This section collects the electron affinity, band gap and ionisation energy of 9 films that contain phosphorus. Every value was obtained from AM05 calculations carried out in SIESTA 5.4.2. Before these calculations, the structures were relaxed with a different method, r2SCAN.

```
crystal           crystal structure    film  electron affinity (eV)  band gap (eV)  ionisation energy (eV)
BaZn2P2(100)                 I4/mmm   4.0 Å                   2.082          1.227                    3.31
Ca2PI(11-20)                   R-3m  17.2 Å                   1.894          1.476                    3.37
Al2InPN2(11-20)                P3m1   6.9 Å                   4.218          0.600                    4.82
Ga2InP3(10-10)               P6_3mc   3.4 Å                   3.169          2.026                    5.20
OsP2(010)                      Pnnm  11.8 Å                   4.690          0.541                    5.23
Al4GaAsP4(11-20)                R3m   5.8 Å                   4.910          0.358                    5.27
AlGa4P5(11-20)                  R3m   5.8 Å                   4.906          0.452                    5.36
BP(110)                 zinc blende  11.2 Å                   5.278          0.150                    5.43
ZnSiAsP(010)                     Cc   3.9 Å                   4.170          1.298                    5.47
```

In these crystals, a larger electron affinity generally goes along with a smaller band gap. A counterexample is provided by Ga2InP3(10-10), whose electron affinity of 3.169 eV is larger than the 2.082 eV of BaZn2P2(100), while its band gap of 2.026 eV is larger than that of BaZn2P2(100), which is 1.227 eV.